For 8 films that contain rubidium we calculated the surface energy and ionisation energy with PBEsol in SIESTA. The values are set out in the following table.

| crystal | crystal structure | film | surface energy (J/m²) | ionisation energy (eV) |
|---|---|---|---|---|
| Rb2SnCl6(111) | Fm-3m | 17.5 Å | 0.1 | 6.782 |
| RbBrO3(11-20) | R3m | 6.1 Å | 0.2 | 6.601 |
| Rb2CuBr2Cl2(001) | Cmce | 10.7 Å | 0.2 | 5.838 |
| RbZnBr3(10-10) | P6_3/mmc | 19.1 Å | 0.1 | 5.558 |
| RbBr(110) | rock salt | 4.8 Å | 0.2 | 5.419 |
| Rb2LiRhCl6(10-10) | P-3m1 | 11.9 Å | 0.2 | 5.013 |
| RbBa2PCl2(11-20) | P-6m2 | 6.7 Å | 0.6 | 1.790 |
| Rb5Sr2Bi3(100) | I4/mmm | 11.7 Å | 0.4 | 1.777 |

Crystals whose ionisation energy is higher mostly show a lower surface energy. RbBrO3(11-20) and RbZnBr3(10-10) are an exception: the ionisation energy of RbBrO3(11-20) is higher (6.601 eV against 5.558 eV), but its surface energy of 0.2 J/m² is higher than that of RbZnBr3(10-10) (0.1 J/m²). Splitting the table, the 4 crystals that contain bromine give a mean ionisation energy of 5.854 eV and the others 3.841 eV.